**Calculated volume per atom and maximum zone-centre phonon frequency without LO shift of crystals of three elements**

Below are 14 crystals of three elements with their volume per atom and maximum zone-centre phonon frequency without LO shift, all computed with SG4 using VASP.

```
crystal   structure  volume per atom (Å³)  max. phonon at Γ, no LO shift (cm⁻¹)
BiSbSe3        C2/m                 26.27                                   188
InCuSe2       I-42d                 24.06                                   212
MgHg3Te4      P-43m                 34.23                                   243
ScCuSe2       I-42d                 23.54                                   282
Mg5ZnTe6      P-31m                 25.06                                   295
AlCuTe2      Pmn2_1                 26.86                                   347
Ga3InP4       P-43m                 21.20                                   357
Al2SbAs         R3m                 25.83                                   359
HfCdN2     I4_1/amd                 12.47                                   528
MgHfN2     I4_1/amd                 10.96                                   564
LaLuO3         Pnma                 14.43                                   624
LaAlO3         R-3c                 10.75                                   756
B2AsN         P-4m2                  9.36                                   833
ZrSiO4     I4_1/amd                 10.90                                  1000
```

A larger volume per atom generally goes with a lower maximum zone-centre phonon frequency without LO shift here, though not in every case. An exception: AlCuTe2 has a larger volume per atom than InCuSe2 (26.86 Å³ against 24.06 Å³), yet its maximum zone-centre phonon frequency without LO shift is higher (347 cm⁻¹ against 212 cm⁻¹). A further exception is Al2SbAs compared with ScCuSe2. The volume per atom of Al2SbAs (25.83 Å³) is larger than that of ScCuSe2 (23.54 Å³), but its maximum zone-centre phonon frequency without LO shift (359 cm⁻¹) is higher than that of ScCuSe2 (282 cm⁻¹).